## Mean nearest-neighbour distance, formation energy and density in a set of crystals of space group Immm

I calculated the mean nearest-neighbour distance, formation energy and density of 10 crystals of space group Immm with MACE-MPA-0+D3(BJ) in MACE 0.3.16 and list the results in the table below. Unlike the other columns, the mean atomic mass requires no calculation and is derived from the formula alone.

| crystal | mean atomic mass (u) | mean nearest-neighbour distance (Å) | formation energy (eV/atom) | density (g/cm³) |
|---|---|---|---|---|
| YIn4N5 | 61.82 | 2.3325 | −0.279 | 7.8 |
| BaSr3O8 | 44.02 | 1.8670 | −2.149 | 4.8 |
| YGa4N5 | 43.78 | 2.1029 | −0.443 | 6.8 |
| SiSn3O8 | 42.68 | 1.9079 | −2.095 | 6.3 |
| TaNbP2O8 | 38.65 | 1.8195 | −2.057 | 6.4 |
| HfTi3O8 | 37.51 | 1.9614 | −3.335 | 5.7 |
| Ti3SnO8 | 32.53 | 1.9677 | −2.871 | 4.9 |
| Si3SnO8 | 27.58 | 1.8073 | −2.543 | 5.1 |
| YAl4N5 | 26.69 | 2.0345 | −1.288 | 4.6 |
| Ti3SiO8 | 24.97 | 1.8570 | −3.105 | 4.2 |

A higher density mostly goes along with a higher mean atomic mass in this set. An exception: TaNbP2O8 has a higher density than BaSr3O8 (6.4 g/cm³ against 4.8 g/cm³), yet its mean atomic mass of 38.65 u is lower than the 44.02 u of BaSr3O8. For BaSr3O8, the volume per atom is 15.16 Å³, compared with 9.99 Å³ for TaNbP2O8. As density is mean atomic mass over volume per atom, this larger volume explains why BaSr3O8 is the less dense crystal even though its atoms are heavier. I find a mean density of 5.3 g/cm³ for the 7 crystals that contain oxygen, and of 6.4 g/cm³ for all others. The density ranges from 4.2 g/cm³ for Ti3SiO8 to 7.8 g/cm³ for YIn4N5. Down the group, the density grows at each step: YAl4N5 4.6 g/cm³, YGa4N5 6.8 g/cm³, YIn4N5 7.8 g/cm³.